## Computed density, minimum optical phonon frequency and maximum zone-centre phonon frequency without LO shift for a set of crystals of three elements

The table below gives the density, minimum optical phonon frequency and maximum zone-centre phonon frequency without LO shift for 8 crystals of three elements. All values were obtained from rVV10 calculations carried out in VASP.

```
crystal,structure,density (g/cm³),min. optical phonon at Γ (cm⁻¹),"max. phonon at Γ, no LO shift (cm⁻¹)"
YAlN2,P4/mmm,4.787,-315.46,587.0
CdZnS2,P-6m2,3.942,-29.84,306.7
PtMoTe4,P-6m2,8.160,21.35,251.4
MgAl2Se4,R-3m,3.759,40.96,449.2
Ga4BiSb3,I4mm,6.455,42.82,172.8
ZnSnO2,P4mm,5.170,143.54,503.4
Mg3BN3,P4/mmm,2.734,148.45,1713.5
NbFeSb,half-Heusler,8.247,196.13,252.7
```

The density ranges from 2.734 g/cm³ for Mg3BN3 to 8.247 g/cm³ for NbFeSb. In general, the density decreases as the maximum zone-centre phonon frequency without LO shift increases, so that a higher maximum zone-centre phonon frequency without LO shift mostly goes with a lower density.

For YAlN2 and MgAl2Se4 the trend is reversed: YAlN2 has the higher maximum zone-centre phonon frequency without LO shift of the two (587.0 cm⁻¹ against 449.2 cm⁻¹), while its density is higher (4.787 g/cm³ against 3.759 g/cm³). A similar inversion also appears for ZnSnO2 relative to CdZnS2: its maximum zone-centre phonon frequency without LO shift is higher (503.4 cm⁻¹ against 306.7 cm⁻¹), while its density of 5.170 g/cm³ is higher than the value of 3.942 g/cm³ obtained for CdZnS2.

In the table of phonon frequencies, negative entries denote imaginary frequencies, which indicate that the structure is not stable in this form.